**C-axis product of resistivity and mean free path and volume per atom for a set of crystals of space group R-3m**

Here you find 6 crystals of space group R-3m with their c-axis product of resistivity and mean free path and volume per atom, all calculated with r2SCAN using the unnamed code.

```
crystal  c-axis product of resistivity and mean free path (×10⁻¹⁶ Ω m²)  volume per atom (Å³)
Hf2AlN                                                             15.6                 15.70
AlGaAu                                                             10.1                 18.34
Lu                                                                  8.6                 28.95
CdAg2                                                               9.9                 18.29
ScVN2                                                              19.2                  9.76
Sc                                                                  7.0                 24.95
```

- A larger volume per atom tends to come with a smaller c-axis product of resistivity and mean free path here, although the pattern is not strict.
- Not every pair fits. The c-axis product of resistivity and mean free path of AlGaAu is larger than that of CdAg2 (10.1 ×10⁻¹⁶ Ω m² against 9.9 ×10⁻¹⁶ Ω m²), although the volume per atom of AlGaAu is larger (18.34 Å³ against 18.29 Å³).
- The c-axis product of resistivity and mean free path ranges from 7.0 ×10⁻¹⁶ Ω m² for Sc up to 19.2 ×10⁻¹⁶ Ω m² for ScVN2.